### Results for crystals that contain cadmium: shear modulus, formation energy and Debye temperature

Calculations with MACE-MPA-0 in MACE gave the shear modulus, formation energy and Debye temperature listed here for 20 crystals that contain cadmium.

| crystal | shear modulus (GPa) | formation energy (eV/atom) | elastic Debye temperature (K) |
|---|---|---|---|
| Mn2CdReGe2 (Cccm) | 56 | 0.1392 | 320.54 |
| MgZn2Cd2O5 (C2/m) | 54 | −1.5441 | 421.60 |
| ZnGaIn3CdO8 (R3m) | 49 | −1.6693 | 389.97 |
| Al2Cd3SnO8 (Cm) | 41 | −1.9642 | 375.94 |
| LaCdPO (R-3m) | 40 | −1.8839 | 313.83 |
| Mn2CdFe4Ge (R-3m) | 39 | 0.1702 | 309.81 |
| Zn7CdO8 (Amm2) | 37 | −1.5036 | 364.64 |
| Ga2Cd3SnO8 (Cm) | 36 | −1.5906 | 334.87 |
| Cd3SeS2 (P-3m1) | 28 | −0.4953 | 257.67 |
| Cd2PbS3 (P-3m1) | 25 | −0.5102 | 234.16 |
| Mg2CdCu3O6 (Cm) | 23 | −1.3424 | 316.13 |
| Cd2MoC2 (Imm2) | 21 | 0.9022 | 232.03 |
| ZnCdSeS (Pmm2) | 20 | −0.6859 | 230.79 |
| AlCd2Cu (Pm) | 17 | 0.0362 | 195.57 |
| CdPb3Te2Se2 (P2_1/m) | 17 | −0.4620 | 156.64 |
| MgZnCd2Te2Se2 (P1) | 16 | −0.6885 | 190.42 |
| ZnCd2HgSe4 (Pm) | 15 | −0.5400 | 175.63 |
| MgCd2HgS4 (P1) | 15 | −0.7110 | 202.13 |
| CdHg3Te3S (Pmm2) | 14 | −0.2384 | 144.67 |
| Cd2Hg2SeS3 (P3m1) | 13 | −0.4039 | 166.00 |

Where the shear modulus was higher, the Debye temperature was usually higher too. A counterexample was Mn2CdReGe2 compared with Al2Cd3SnO8. Its shear modulus of 56 GPa exceeded the 41 GPa of Al2Cd3SnO8, but its Debye temperature of 320.54 K was lower than the 375.94 K of Al2Cd3SnO8.

Some of these crystals exist only on paper, and the calculations did not show whether all of them can be made.